**Minimum direct gap and ionisation energy of films that contain scandium**

We calculated the minimum direct gap and ionisation energy of 11 films that contain scandium. The method was PBE. The calculations ran in Quantum ESPRESSO.

```
crystal              crystal structure                     film  minimum direct gap (eV)  ionisation energy (eV)
ScCoTe(110)               half-Heusler                   10.7 Å                    0.154                    3.57
YSc2N3(010)                       Immm                    9.4 Å                    0.165                    3.33
ScAlInN3(11-20)                   P3m1                    7.9 Å                    0.330                    4.08
ScN(11-20)                    P6_3/mmc                    5.5 Å                    1.064                    3.22
Sc2GaN3(010)                      Immm                    9.0 Å                    1.066                    4.07
YSc2In2N5(010)                    Imm2                    4.7 Å                    1.319                    3.85
Sc2BiN3(010)                      Immm                    4.8 Å                    1.922                    3.59
LiScS2(11-20)                     R-3m                    7.4 Å                    2.011                    5.51
Sc2Al5N7(0001)                       –  15 Å, Sc at the surface                    2.222                    3.58
Sc2Al5Ga3N10(11-20)                  –   8 Å, Sc at the surface                    2.231                    4.32
LuScO3(001)                       C2/m                    5.9 Å                    3.759                    5.99
```

Crystals with a higher ionisation energy mostly have a larger minimum direct gap as well. The tendency does not hold for ScAlInN3(11-20) and Sc2Al5N7(0001). The ionisation energy of ScAlInN3(11-20) is 4.08 eV, that of Sc2Al5N7(0001) is 3.58 eV. The minimum direct gap of ScAlInN3(11-20) is 0.330 eV, that of Sc2Al5N7(0001) is 2.222 eV, so it is smaller for ScAlInN3(11-20). The ionisation energy of ScCoTe(110) is 3.57 eV, close to the 3.58 eV of Sc2Al5N7(0001). Yet the minimum direct gap of ScCoTe(110) is 0.154 eV, while that of Sc2Al5N7(0001) is 2.222 eV.